## Calculated maximum atomic spin moment and density of states near the Fermi level of crystals of three elements

The entries of the following table give the maximum atomic spin moment and density of states near the Fermi level of 7 crystals of three elements, as computed with r2SCAN in the unnamed plane-wave code.

| crystal | structure | max. spin moment of an atom (μB) | DOS within 0.2 eV of the Fermi level (states/eV per atom) |
|---|---|---|---|
| V2AgSb3 | P-4m2 | 1.3 | 0.3 |
| Co3Ni4Cu3 | P3m1 | 2.0 | 0.7 |
| Al2CoB6 | R-3m | 1.9 | 0.2 |
| Na2OsBr6 | Fm-3m | 1.2 | 0.5 |
| Sr2MnO3 | Immm | 3.2 | 0.1 |
| Fe4Co3Rh | P4/mmm | 3.2 | 0.5 |
| LiErTa | P6_3/mmc | 2.9 | 1.6 |

Among all entries, the highest density of states near the Fermi level is found for LiErTa and the lowest density of states near the Fermi level for Sr2MnO3, with values of 1.6 states/eV per atom and 0.1 states/eV per atom respectively. Comparing the density of states near the Fermi level with the maximum atomic spin moment across the table reveals no clear trend.